Shear modulus and Debye temperature, crystals that contain sulfur

The table lists shear modulus and Debye temperature for 10 crystals that contain sulfur, calculated with PET-OMat-S in UPET.

| crystal | structure | shear modulus (GPa) | elastic Debye temperature (K) |
|---|---|---|---|
| MgCd2Se2S | P3m1 | 33 | 286.9 |
| Zn3SeS2 | Imm2 | 32 | 320.3 |
| LaS | rock salt | 31 | 266.6 |
| Mg2ZrHfS6 | R3 | 30 | 329.6 |
| ScTlS2 | R-3m | 29 | 263.2 |
| InTlCu2S4 | I-4 | 24 | 248.6 |
| Sr2MnS4 | I4/mmm | 21 | 277.9 |
| Ga2Se2S | Imm2 | 20 | 242.4 |
| Zn2HgTe2S | P3m1 | 17 | 182.2 |
| AlInCdTe2S2 | C2 | 16 | 198.3 |

The shear modulus of MgCd2Se2S, 33 GPa, is the highest in the table. That of AlInCdTe2S2, 16 GPa, is the lowest. A higher Debye temperature generally goes with a higher shear modulus here, though not in every case. Mg2ZrHfS6 and MgCd2Se2S go against this: Mg2ZrHfS6 has the higher Debye temperature (329.6 K against 286.9 K) but the lower shear modulus (30 GPa against 33 GPa). Sr2MnS4 and ScTlS2 give another counterexample. The Debye temperature of Sr2MnS4, 277.9 K, is higher than the 263.2 K of ScTlS2, while the shear modulus of Sr2MnS4, 21 GPa, is lower than the 29 GPa of ScTlS2.